This file holds density of states near the Fermi level and Fermi velocity for 11 crystals of two elements. The values come from PW91 calculations run in FLEUR. The structures used here come from an earlier relaxation with PBE.

```
crystal,DOS within 0.2 eV of the Fermi level (states/eV per atom),mean Fermi velocity (×10⁵ m/s)
MgCu2 (I4/mmm),0.317,10.46
ZrN (rock salt),0.337,10.09
InSi (I-4m2),0.495,10.06
InPd (CsCl type),0.389,9.39
Ag2Bi (P6/mmm),0.411,8.49
WP (WC type),0.398,6.61
TaW (Cmme),0.704,5.75
RhRu3 (R-3m),1.090,5.49
TiMo3 (Cmmm),0.906,4.28
Co3Pd (R-3m),1.162,2.86
FeNi3 (C2/m),1.210,2.53
```

The highest density of states near the Fermi level belongs to FeNi3 (1.210 states/eV per atom). The lowest density of states near the Fermi level belongs to MgCu2 (0.317 states/eV per atom). As a rule of thumb, a higher Fermi velocity comes with a lower density of states near the Fermi level in this table. Some crystals do not follow it. The trend does not hold for InSi and WP. Fermi velocity: 10.06 ×10⁵ m/s for InSi, 6.61 ×10⁵ m/s for WP. Density of states near the Fermi level: 0.495 states/eV per atom for InSi, 0.398 states/eV per atom for WP. So InSi has the higher Fermi velocity, but its density of states near the Fermi level is higher.